# Point defects in crystals that contain germanium compared by distance to the site's neighbours and change in volume per atom

Collected below are 13 point defects in crystals that contain germanium and their distance to the site's neighbours and change in volume per atom, each value the result of an LDA calculation in CP2K.

| crystal | crystal structure | defect | mean distance to neighbours (Å) | change in volume (%) |
|---|---|---|---|---|
| GeBi2Te4 | R3m | 6.25% As | 3.0425 | -2.3 |
| Ge4Sb2Te7 | R-3m | Cl-doped, cell of 52 atoms | 2.9841 | -0.4 |
| Si3Ge2Sn | P3m1 | 16.7% Pb | 2.5610 | 0.3 |
| Si3Ge9Sn4 | P3m1 | 8.33% In | 2.5556 | -0.1 |
| Ni4Si3Ge | R3 | 25% Fe | 2.5438 | -2.1 |
| Si4GeSn3 | P-43m | 6.25% Ga | 2.5273 | 0.3 |
| Si4Ge3C | R3m | 6.25% In | 2.4819 | 1.9 |
| Si3Ge2C | P3m1 | Sb-doped, cell of 24 atoms | 2.4775 | 2.5 |
| SiGe4 | C2/m | 16.7% As | 2.4734 | 1.0 |
| SiGeSn | P3m1 | 25% Ga | 2.4492 | -3.4 |
| Cu2HgGeS4 | Pmn2_1 | In-doped, cell of 32 atoms | 2.4361 | 1.8 |
| ZnGeP2 | I-42d | Ga-doped, cell of 40 atoms | 2.3481 | 0.3 |
| Si11Ge | P-4m2 | 9.09% B | 2.0965 | -7.1 |

In this table, distance to the site's neighbours and change in volume per atom show no clear relation to each other. Looking at distance to the site's neighbours alone, GeBi2Te4 with 6.25% As leads with 3.0425 Å, and Si11Ge with 9.09% B trails with 2.0965 Å. Take Sb-doped Si3Ge2C and SiGeSn with 25% Ga. Their distances to the site's neighbours almost coincide at 2.4775 Å and 2.4492 Å, but their changes in volume per atom, 2.5 % and -3.4 %, are clearly apart.